**Table: band gap, work function and mean nearest-neighbour distance for films that contain oxygen**

Here are the calculated band gap, work function and mean nearest-neighbour distance for 7 films that contain oxygen, obtained with PBE in the unnamed plane-wave code.

```
crystal,crystal structure,film,band gap (eV),work function (eV),mean nearest-neighbour distance (Å)
TiCoO3(0001),R-3,4.7 Å,0.0,5.3,1.86
Ba2YCu3O6(101),P4/mmm,11.1 Å,0.0,3.7,2.03
Sr2CuO3(001),Immm,6.3 Å,0.0,2.2,2.16
CoPdO2(10-10),R-3m,4.1 Å,0.0,5.7,1.87
BaSrCuO3(100),Pmmn,7.4 Å,0.0,2.2,2.11
Rh2O3(0001),R-3c,4.7 Å,0.0,5.1,1.95
Cu2P2O7(110),C2/m,15.6 Å,0.0,6.5,1.61
```

There is a tendency for the work function to be smaller in crystals whose mean nearest-neighbour distance is larger. Not every pair follows the tendency. CoPdO2(10-10) has a larger mean nearest-neighbour distance than TiCoO3(0001) (1.87 Å against 1.86 Å), yet its work function of 5.7 eV is larger than the 5.3 eV of TiCoO3(0001). The mean nearest-neighbour distance ranges from 1.61 Å for Cu2P2O7(110) to 2.16 Å for Sr2CuO3(001).